# Crystals of space group P3m1 that contain sulfur compared by lattice parameter a and maximum zone-centre phonon frequency without LO shift

All values in the table are calculated. They cover the lattice parameter a and maximum zone-centre phonon frequency without LO shift of 12 crystals of space group P3m1 that contain sulfur and come from PBEsol runs in VASP.

| crystal | a (Å) | max. phonon at Γ, no LO shift (cm⁻¹) |
|---|---|---|
| Zn6SeS5 | 3.82 | 336.91 |
| CaBeSeS | 3.85 | 511.82 |
| MgZn3SeS3 | 3.88 | 363.51 |
| InAuS2 | 4.10 | 291.07 |
| Be2CdHgS4 | 3.74 | 613.11 |
| Cd2HgTeS2 | 4.28 | 282.36 |
| Cd4TeS3 | 4.24 | 289.63 |
| Hg4TeSeS2 | 4.32 | 255.48 |
| Zn2TeS | 4.04 | 297.50 |
| Cd3HgSeS3 | 4.18 | 287.91 |
| Zn2CdHgS4 | 3.94 | 333.33 |
| ZnHg2Te2S | 4.35 | 291.79 |

On the whole, the lattice parameter a is smaller where the maximum zone-centre phonon frequency without LO shift is higher. The tendency does not hold for ZnHg2Te2S against Cd3HgSeS3: the maximum zone-centre phonon frequency without LO shift is higher for ZnHg2Te2S (291.79 cm⁻¹ against 287.91 cm⁻¹), whereas its lattice parameter a is larger (4.35 Å against 4.18 Å). Averaged over the 5 crystals that contain tellurium, the lattice parameter a is 4.25 Å. For the others it is 3.93 Å.